Below are 10 crystals of space group R3m that contain sulfur. Their density and volume per atom come from calculations with PET-MAD-S 1.6, run in UPET. The mean atomic mass is not a calculated result. It follows directly from the formula of each crystal.

| crystal | density (g/cm³) | mean atomic mass (u) | volume per atom (Å³) |
|---|---|---|---|
| AgGePS | 4.7 | 60.9 | 21.5 |
| Cd5TeS4 | 5.0 | 81.8 | 27.1 |
| AgCSN | 3.0 | 41.5 | 23.0 |
| ZnS | 4.1 | 48.7 | 19.6 |
| Hg2SnPb2S5 | 7.6 | 109.5 | 24.0 |
| SnPbTeS | 6.8 | 121.4 | 29.8 |
| ZnGaAsS | 4.7 | 60.5 | 21.4 |
| MgZn4S5 | 3.7 | 44.6 | 20.2 |
| Zn5TeSe2S2 | 5.0 | 67.7 | 22.6 |
| Cs2SI3Br3 | 4.4 | 102.0 | 38.7 |

On the whole, a higher mean atomic mass goes with a larger volume per atom in this table. A few crystals may not follow this. ZnGaAsS and AgCSN go against this tendency. ZnGaAsS has the higher mean atomic mass of the two (60.5 u and 41.5 u), but its volume per atom of 21.4 Å³ is smaller than that of AgCSN, which is 23.0 Å³. Of all the crystals here, Cs2SI3Br3 has the largest volume per atom, with 38.7 Å³. The smallest volume per atom is found for ZnS, with 19.6 Å³.